## The substitution energy, change in volume per atom and distance to the site's neighbours of lead-doped crystals

We calculated the substitution energy, change in volume per atom and distance to the site's neighbours of 13 lead-doped crystals with MACE-MPA-0, using MACE, and collect the results here.

| crystal | crystal structure | defect | substitution energy (eV) | change in volume (%) | mean distance to neighbours (Å) |
|---|---|---|---|---|---|
| Au4SnBi | R3 | Pb-doped, cell of 24 atoms | 0.01 | -0.1 | 3.391 |
| Hf3Sb | P6_3/mmc | Pb-doped, cell of 24 atoms | 0.97 | 0.8 | 3.146 |
| In2CuAgTe4 | I-4 | Pb-doped, cell of 32 atoms | 0.68 | 1.4 | 3.064 |
| Li3TlTe3 | Pm-3m | Pb-doped, cell of 56 atoms | -0.12 | 0.2 | 3.052 |
| CaAl2 | cubic Laves | Pb-doped, cell of 24 atoms | 0.48 | 2.4 | 2.977 |
| Al4RuMo | Cmmm | Pb-doped, cell of 36 atoms | 2.32 | 1.8 | 2.931 |
| AlGa2In3As3P3 | Cm | Pb-doped, cell of 48 atoms | 1.05 | 1.7 | 2.803 |
| Ga2In3As2P3 | R3m | Pb-doped, cell of 30 atoms | 1.22 | 1.1 | 2.713 |
| Al3AsP2 | Imm2 | Pb-doped, cell of 30 atoms | 2.18 | 2.2 | 2.677 |
| Si4Ge3Sn | P3m1 | Pb-doped, cell of 32 atoms | 0.75 | 0.4 | 2.638 |
| HfTi2CN2 | I4/mmm | Pb-doped, cell of 30 atoms | 6.74 | 4.0 | 2.378 |
| Al2GaIn2N5 | R3m | Pb-doped, cell of 30 atoms | 1.60 | 1.3 | 2.201 |
| AlGa3O6 | R3 | Pb-doped, cell of 40 atoms | 6.98 | 4.6 | 2.185 |

Crystals with a larger distance to the site's neighbours mostly have a lower substitution energy, though the trend is not strict. One exception is Pb-doped Al4RuMo, with a distance to the site's neighbours of 2.931 Å and a substitution energy of 2.32 eV, compared with Pb-doped Si4Ge3Sn, with a distance to the site's neighbours of 2.638 Å and a substitution energy of 0.75 eV. Its distance to the site's neighbours is larger, but its substitution energy is higher. The substitution energy spans from -0.12 eV for Pb-doped Li3TlTe3 to 6.98 eV for Pb-doped AlGa3O6. The crystals Pb-doped Al2GaIn2N5 and Pb-doped AlGa3O6 have nearly the same distance to the site's neighbours, 2.201 Å and 2.185 Å, but clearly different values of substitution energy, 1.60 eV and 6.98 eV. These are neutral defects, and the energies assume that atoms are exchanged with the pure elements.